Calculations with optB88-vdW in SIESTA 5.4.2 gave the maximum atomic spin moment and maximum gap near the Fermi level of 10 point defects in crystals that contain oxygen, which are listed in the table. The crystal structures had been relaxed with r2SCAN before these calculations.

| crystal | crystal structure | defect | max. spin moment of an atom (μB) | max. gap near the Fermi level (eV) |
|---|---|---|---|---|
| Na2MgC2O6 | R-3 | Ga-doped, cell of 44 atoms | 0.153 | 4.46 |
| SrAu2O4 | I4_1/a | Sr vacancy, cell of 27 atoms | 0.168 | 1.32 |
| Si3GeO8 | C2 | Al-doped, cell of 24 atoms | 0.179 | 4.57 |
| BPO4 | I-4 | Si-doped, cell of 30 atoms | 0.394 | 5.52 |
| LiTaO3 | R3c | Se-doped, cell of 40 atoms | 0.512 | 1.27 |
| YNbO4 | P2/c | W-doped, cell of 24 atoms | 0.644 | 2.95 |
| Ba4Zr2HfTiO12 | I4mm | 4.17% N | 0.736 | 1.70 |
| La2O3 | P-3m1 | 11.1% Si | 1.234 | 1.17 |
| TiNiO3 | R-3 | Nb-doped, cell of 40 atoms | 1.474 | 0.85 |
| BiFeO3 | R3c | Li-doped, cell of 40 atoms | 3.578 | 0.22 |

Where the maximum atomic spin moment was larger, the maximum gap near the Fermi level was usually smaller. Si-doped BPO4 and Ga-doped Na2MgC2O6 went against this tendency. Si-doped BPO4 had the larger maximum atomic spin moment (0.394 μB against 0.153 μB), yet its maximum gap near the Fermi level (5.52 eV) was larger than that of Ga-doped Na2MgC2O6 (4.46 eV). A further departure was recorded for W-doped YNbO4 relative to the Sr vacancy in SrAu2O4. Its maximum atomic spin moment was larger (0.644 μB against 0.168 μB), and its maximum gap near the Fermi level was nevertheless larger (2.95 eV against 1.32 eV). The largest maximum atomic spin moment in the table belonged to Li-doped BiFeO3 (3.578 μB), the smallest to Ga-doped Na2MgC2O6 (0.153 μB).